Copper-doped crystals that contain oxygen: maximum atomic spin moment, substitution energy and change in volume per atom

The following values of maximum atomic spin moment, substitution energy and change in volume per atom were calculated for 6 copper-doped crystals that contain oxygen with HSE06, using the unnamed plane-wave code.

```
crystal  crystal structure                      defect  max. spin moment of an atom (μB)  substitution energy (eV)  change in volume (%)
TiO2              I4_1/amd  Cu-doped, cell of 54 atoms                             0.568                    11.449                 -0.29
GeO2                  Pbcn  Cu-doped, cell of 24 atoms                             0.579                     6.452                  0.45
CdO              rock salt  Cu-doped, cell of 32 atoms                             0.741                     1.381                 -1.19
MgWO4                 P2/c  Cu-doped, cell of 24 atoms                             0.810                     4.958                  0.11
In2O3                 R-3c  Cu-doped, cell of 30 atoms                             1.075                     3.966                 -2.19
Ni2SiO4             spinel  Cu-doped, cell of 28 atoms                             1.743                     2.104                  0.27
```

The maximum atomic spin moment is mostly smaller where the substitution energy is higher, though not in every case. The tendency does not hold for Cu-doped In2O3 and Cu-doped CdO. The substitution energy of Cu-doped In2O3 is higher, 3.966 eV against 1.381 eV, but its maximum atomic spin moment, 1.075 μB, is larger than that of Cu-doped CdO, 0.741 μB.